I ran r2SCAN0 calculations in VASP 6.6.1 for 9 crystals of two elements, and the table gives their band gaps. I took the structures from an earlier relaxation with r2SCAN. Mean atomic masses are taken from the formulas and are not calculated results.

| crystal | band gap (eV) | mean atomic mass (u) |
|---|---|---|
| AlN (zinc blende) | 5.712 | 20 |
| MgTe (wurtzite) | 4.341 | 76 |
| LaN (P6_3/mmc) | 2.135 | 76 |
| SnTe (rock salt) | 0.922 | 123 |
| HgTe (zinc blende) | 0.382 | 164 |
| SiC (wurtzite) | 4.133 | 20 |
| Si7Sn (I-42m) | 1.709 | 39 |
| InS (Pnnm) | 3.080 | 73 |
| MnF2 (P4_2/mnm) | 6.136 | 31 |

The mean atomic mass and the band gap tend to move in opposite directions in this set. The tendency does not hold for MgTe and Si7Sn. With 76 u against 39 u, MgTe has the higher mean atomic mass, but its band gap, 4.341 eV, is larger than that of Si7Sn, 1.709 eV. In this set, MnF2 has the largest band gap and HgTe the smallest band gap, with values of 6.136 eV and 0.382 eV. For the crystals that contain tellurium, 3 in all, the mean band gap comes to 1.882 eV, against 3.817 eV for the remaining ones.